Density of states near the Fermi level, Fermi velocity and formation energy of crystals that contain tungsten

In this section we look at 10 crystals that contain tungsten, whose density of states near the Fermi level, Fermi velocity and formation energy were calculated with PBE in SIESTA and are given in the table below. We should add that the mean atomic mass does not come from the calculations, since it is fixed by the chemical formula alone. Calculations of this kind do not tell us whether all of these crystals can actually be made, and some of them exist only on paper.

| crystal | mean atomic mass (u) | DOS within 0.2 eV of the Fermi level (states/eV per atom) | mean Fermi velocity (×10⁵ m/s) | formation energy (eV/atom) |
|---|---|---|---|---|
| TiAlPtW (P4mm) | 113 | 0.797 | 3.4 | -0.4467 |
| WP (I4_1md) | 107 | 0.550 | 4.6 | -0.3678 |
| Pt2W (Immm) | 191 | 0.577 | 5.4 | -0.3441 |
| TaWC (R3m) | 126 | 0.517 | 5.1 | -0.2667 |
| VWC2 (P-6m2) | 65 | 0.523 | 4.6 | -0.1931 |
| NiIrW2 (Pmm2) | 155 | 0.685 | 4.2 | -0.1296 |
| CoNiPtW (Pmmm) | 124 | 1.360 | 2.1 | -0.0264 |
| CuIrW2 (Pmm2) | 156 | 0.664 | 4.0 | 0.0226 |
| AlCuWMo (F-43m) | 93 | 0.548 | 5.2 | 0.1681 |
| CuW (CsCl type) | 124 | 1.097 | 3.9 | 0.6340 |

We can see a general tendency here: where the Fermi velocity is higher, the density of states near the Fermi level is mostly lower. The tendency does not hold for Pt2W and VWC2. With a higher Fermi velocity (5.4 ×10⁵ m/s against 4.6 ×10⁵ m/s), Pt2W still has a higher density of states near the Fermi level (0.577 states/eV per atom against 0.523 states/eV per atom).